For 10 crystals that contain indium, the elastic constant C13, density and shear modulus were obtained from PET-OMat-S calculations in UPET 0.3.1 and are collected in the following table.

| crystal | structure | C13 (GPa) | density (g/cm³) | shear modulus (GPa) |
|---|---|---|---|---|
| MgTiIn2S6 | R3 | 44.75 | 3.9 | 25 |
| LiIn2AgTe4 | I-4 | 23.31 | 5.1 | 10 |
| Ga3InAs4 | P3m1 | 25.10 | 5.1 | 32 |
| InCuSe2 | R3m | 26.47 | 5.5 | 19 |
| Al5InP6 | P3m1 | 37.72 | 2.8 | 43 |
| CrInO3 | R3c | 109.13 | 6.2 | 86 |
| AlIn2N3 | P-3m1 | 75.35 | 7.2 | 105 |
| Ta2In3 | P4/m | 68.34 | 11.5 | 35 |
| In3SbAs2 | P3m1 | 24.69 | 5.3 | 20 |
| YScIn2N4 | I-4m2 | 120.81 | 6.6 | 93 |

In most cases, the shear modulus is higher where the elastic constant C13 is higher. A deviation is observed for MgTiIn2S6 compared with Ga3InAs4. Its elastic constant C13 is higher (44.75 GPa against 25.10 GPa), but its shear modulus (25 GPa) is lower than that of Ga3InAs4 (32 GPa). The highest elastic constant C13 in the table is found for YScIn2N4 (120.81 GPa), and the lowest for LiIn2AgTe4 (23.31 GPa).